**Outward shift of the neighbours and maximum shift of a host atom across bromine vacancies**

The table lists outward shift of the neighbours and maximum shift of a host atom for 9 bromine vacancies. All values were calculated with rVV10 in the unnamed plane-wave code.

```
crystal       crystal structure                                             defect  mean outward shift of neighbours (Å)  max. shift of a host atom (Å)
BiBrO                    P4/nmm                       Br vacancy, cell of 23 atoms                                -0.009                            0.1
Ru2Br3Cl3                  Amm2         Br vacancy (site 2 of 2), cell of 31 atoms                                 0.115                            0.2
ThCa2HfBr12                Pmm2         Br vacancy (site 3 of 8), cell of 31 atoms                                 0.168                            0.2
Ge3I5Br                    P3m1                       Br vacancy, cell of 35 atoms                                -0.157                            0.2
MgGe2Br6                  P-3m1         Br vacancy (site 2 of 3), cell of 35 atoms                                -0.178                            0.3
PbBr2                      P3m1         Br vacancy (site 2 of 6), cell of 35 atoms                                -0.220                            0.3
ThBaBr6                    Pmma         Br vacancy (7-fold site), cell of 31 atoms                                -0.013                            0.5
SbBr3O                     C2/m         Br vacancy (site 3 of 3), cell of 29 atoms                                -0.496                            1.4
In2Bi2As3Br3                  –  Br vacancy (site 3 of 3), sheet, cell of 19 atoms                                -1.107                            1.6
```

The Br vacancy in ThCa2HfBr12 has the largest outward shift of the neighbours, at 0.168 Å. The Br vacancy in In2Bi2As3Br3 has the smallest, at -1.107 Å. Maximum shift of a host atom and outward shift of the neighbours tend to move in opposite directions. Where the maximum shift of a host atom is larger, the outward shift of the neighbours is usually smaller. The Br vacancy in ThCa2HfBr12 and the Br vacancy in BiBrO are one exception. The maximum shift of a host atom of the Br vacancy in ThCa2HfBr12 is larger (0.2 Å against 0.1 Å). But its outward shift of the neighbours is larger (0.168 Å against -0.009 Å).